Results for crystals that contain scandium: mean nearest-neighbour distance, density, Young's modulus and transverse speed of sound

Using SevenNet at the SevenNet-l3i5 level, I obtained the mean nearest-neighbour distance, density, Young's modulus and transverse speed of sound of 11 crystals that contain scandium, as listed below.

| crystal | structure | mean nearest-neighbour distance (Å) | density (g/cm³) | Young's modulus (GPa) | transverse speed of sound (km/s) |
|---|---|---|---|---|---|
| MgScGe | P6_3/mmc | 2.789 | 4.0 | 50.0 | 2.1 |
| YScInN3 | I4mm | 2.283 | 6.1 | 228.2 | 3.9 |
| La2LuScO6 | R3 | 2.211 | 6.0 | 132.6 | 2.9 |
| Sc3AlN4 | C2/m | 2.170 | 4.2 | 308.9 | 5.4 |
| Sc5Al2N7 | C2/m | 2.116 | 4.2 | 331.9 | 5.7 |
| Sc4ZnCdO8 | F-43m | 2.101 | 4.5 | 150.0 | 3.6 |
| LaScAlBiO6 | R3 | 2.067 | 6.3 | 121.4 | 2.7 |
| Sc2AlBiO6 | R3 | 2.023 | 5.9 | 178.2 | 3.4 |
| ScTaO4 | Pmn2_1 | 1.925 | 4.0 | 67.4 | 2.4 |
| Sc2HfSiO7 | Cm | 1.835 | 4.6 | 117.5 | 3.1 |
| La2YScBe4O10 | P1 | 1.765 | 5.1 | 150.5 | 3.5 |

Crystals with a higher transverse speed of sound mostly have a higher Young's modulus as well. Not every pair follows this. For Sc4ZnCdO8 the transverse speed of sound is 3.6 km/s and for Sc2AlBiO6 it is 3.4 km/s, so Sc4ZnCdO8 has the higher transverse speed of sound, yet the Young's modulus of Sc4ZnCdO8, 150.0 GPa, is lower than that of Sc2AlBiO6, 178.2 GPa. I cannot tell from these calculations whether every crystal here can actually be made. Some of them are known only on paper.